### Calculated mean nearest-neighbour distance, minimum optical phonon frequency and formation energy for crystals that contain titanium

Below are mean nearest-neighbour distance, minimum optical phonon frequency and formation energy for 15 crystals that contain titanium. Every value comes from PBE calculations done in the unnamed plane-wave code.

| crystal | structure | mean nearest-neighbour distance (Å) | min. optical phonon at Γ (cm⁻¹) | formation energy (eV/atom) |
|---|---|---|---|---|
| Ca2TiSnO6 | P4/mmm | 2.11 | -171.08 | -2.550 |
| TiNbMo2 | C2/m | 2.72 | 160.64 | -0.070 |
| Sc2TiAlO6 | P4/mmm | 1.98 | -200.80 | -2.755 |
| TiSi2 | fluorite | 2.58 | 186.41 | 0.146 |
| Ca2TiPbO6 | P4/mmm | 2.13 | -222.95 | -2.201 |
| TiMoN2 | R-3m | 2.12 | 123.25 | -0.921 |
| ZrTi3O8 | P2/m | 1.99 | -164.96 | -3.077 |
| Ba3Ti2SnO9 | Cmmm | 2.17 | -275.58 | -2.782 |
| BaTiO3 | cubic perovskite | 2.18 | -243.99 | -3.091 |
| Ti3CoPd2Ge3 | Amm2 | 2.50 | 53.64 | -0.644 |
| HfTi2PbO6 | P4/mmm | 2.10 | -201.36 | -2.319 |
| YTiTa2O8 | C2 | 1.97 | 88.32 | -2.962 |
| BaMgTi2O6 | R3m | 1.96 | -158.51 | -2.861 |
| Ti3VSi2Ge2 | Pmmm | 2.59 | 46.88 | -0.401 |
| BaNaTiBiO6 | F-43m | 2.17 | -104.43 | -2.038 |

As a rule, though with exceptions, the mean nearest-neighbour distance is larger in crystals whose formation energy is higher. Not every pair follows the tendency. The formation energy of HfTi2PbO6 is higher than that of BaTiO3 (-2.319 eV/atom versus -3.091 eV/atom), while its mean nearest-neighbour distance of 2.10 Å is smaller than the 2.18 Å of BaTiO3. Range of mean nearest-neighbour distance: from 1.96 Å for BaMgTi2O6 up to 2.72 Å for TiNbMo2.

Where the table lists a negative phonon frequency, read it as imaginary. Such a mode means that this form of the structure is not stable.